# Table of distance to the site's neighbours, maximum gap near the Fermi level and change in volume per atom for point defects in crystals that contain sulfur

The table below lists the distance to the site's neighbours, maximum gap near the Fermi level and change in volume per atom of 10 point defects in crystals that contain sulfur, all calculated with PBEsol in VASP.

```
crystal   crystal structure                      defect  mean distance to neighbours (Å)  max. gap near the Fermi level (eV)  change in volume (%)
Al2CdS4              spinel                      25% Mg                             2.54                                 2.1                  2.26
RbYS2                  R-3m  Ba-doped, cell of 28 atoms                             3.17                                 2.0                 −1.63
TaCu3S4               P-43m  Cd-doped, cell of 32 atoms                             2.58                                 1.7                  2.89
LuScB2S6                R-3  Pb-doped, cell of 40 atoms                             2.79                                 1.4                  1.28
Zn4SeS3                P3m1                    8.33% As                             2.38                                 1.3                  0.75
NaS                   P-62m                    5.56% Cl                             2.81                                 1.0                  0.82
Ag3AsS3                 R3c  Pb-doped, cell of 28 atoms                             2.69                                 0.8                  0.80
ZnHgS2                  R3m  Sb-doped, cell of 28 atoms                             2.66                                 0.7                  3.16
Ag3SBr                   R3                    14.3% Se                             2.76                                 0.5                 −0.77
Cd4Se3S                 R3m  Ga-doped, cell of 32 atoms                             2.44                                 0.2                 −0.33
```

I could not find any clear connection between the change in volume per atom and the maximum gap near the Fermi level in these crystals. The maximum gap near the Fermi level is largest for Al2CdS4 with 25% Mg (2.1 eV) and smallest for Ga-doped Cd4Se3S (0.2 eV).